Calculated Debye temperature, density and bulk modulus are given for 10 crystals of space group Imm2. The calculations used PET-OMAD-S and were run in UPET 0.3.1.

| crystal | elastic Debye temperature (K) | density (g/cm³) | bulk modulus (GPa) |
|---|---|---|---|
| Mg6SiGeSn | 380.5 | 3.0 | 47.38 |
| BeCd4Te3Se2 | 186.0 | 5.7 | 47.46 |
| SiGe3Sn2 | 264.7 | 5.1 | 56.35 |
| Si3GeSn2 | 303.7 | 4.4 | 62.47 |
| In2AsP | 261.8 | 6.5 | 69.10 |
| Al3AsPN | 494.0 | 3.3 | 100.30 |
| MgZnW2N4 | 574.4 | 11.0 | 259.60 |
| HfTaVC3 | 553.8 | 11.6 | 261.20 |
| TaNbN2 | 609.2 | 11.8 | 307.90 |
| TaVN2 | 684.7 | 11.2 | 311.22 |

Crystals with a higher Debye temperature tend to have a higher bulk modulus as well, though not in every case. Mg6SiGeSn and In2AsP do not follow this tendency. Mg6SiGeSn has the higher Debye temperature (380.5 K against 261.8 K), but its bulk modulus (47.38 GPa) is lower than that of In2AsP (69.10 GPa). The 4 crystals that contain nitrogen have a mean Debye temperature of 590.6 K. For the others the mean is 325.1 K.